# Crystals with the cubic perovskite structure, calculated density and lattice parameter a

Listed: 7 crystals with the cubic perovskite structure, with their density and lattice parameter a from PBEsol+D3(BJ) calculations in VASP 6.6.1. The column of mean atomic mass is derived from the formula alone.

| crystal | density (g/cm³) | mean atomic mass (u) | a (Å) |
|---|---|---|---|
| CsPbI3 | 5.2 | 144.2 | 6.140 |
| CsSnI3 | 4.8 | 126.5 | 6.021 |
| CsGeI3 | 5.1 | 117.2 | 5.740 |
| CsCdF3 | 5.7 | 60.5 | 4.439 |
| SrSnO3 | 6.4 | 50.9 | 4.044 |
| LaAlO3 | 6.8 | 42.8 | 3.746 |
| AlSbO3 | 6.5 | 39.3 | 3.693 |

Every crystal holds the same rank in lattice parameter a as in mean atomic mass. Of the crystals, 3 contain iodine. Their mean lattice parameter a is 5.967 Å, against 3.981 Å for the others.